We calculated the bulk modulus and Poisson's ratio of 17 crystals of space group P3m1 with r2SCAN, using VASP. The values are collected below. Mean atomic masses come directly from the formulas, not from the calculations.

| crystal | bulk modulus (GPa) | mean atomic mass (u) | Poisson's ratio |
|---|---|---|---|
| GaIn2AsP2 | 69 | 72.71 | 0.2687 |
| AlB2As3 | 105 | 45.56 | 0.1945 |
| MgZrN2 | 178 | 35.89 | 0.3156 |
| HgPb2TeS2 | 27 | 134.45 | 0.3723 |
| Hg4TeSe3 | 46 | 145.86 | 0.3728 |
| GaIn2N3 | 152 | 56.90 | 0.3129 |
| Si2Sn | 72 | 58.29 | 0.2246 |
| Mg2CdTe2Se | 42 | 82.53 | 0.3400 |
| AlBPN | 177 | 20.69 | 0.2099 |
| Si3Ge | 91 | 39.22 | 0.2080 |
| Al4Bi2SbP | 54 | 84.83 | 0.2688 |
| AlGa2N3 | 202 | 34.74 | 0.2547 |
| InBAsN | 123 | 53.64 | 0.2622 |
| Ga3SbP2 | 72 | 65.48 | 0.2341 |
| ScAlInN3 | 219 | 38.13 | 0.2494 |
| AlBAsN | 159 | 31.68 | 0.2111 |
| AlBN2 | 261 | 16.45 | 0.2634 |

Across the table the bulk modulus ranges from 27 GPa for HgPb2TeS2 to 261 GPa for AlBN2. The mean atomic mass mostly runs against the bulk modulus. A crystal whose bulk modulus is higher usually has a lower mean atomic mass.

An exception appears with GaIn2N3, whose bulk modulus of 152 GPa exceeds that of Si3Ge (91 GPa). Its mean atomic mass, 56.90 u, is nevertheless higher than that of Si3Ge, 39.22 u. Crystals that contain nitrogen (8 of them) average 184 GPa in bulk modulus, compared with 64 GPa for the remaining entries.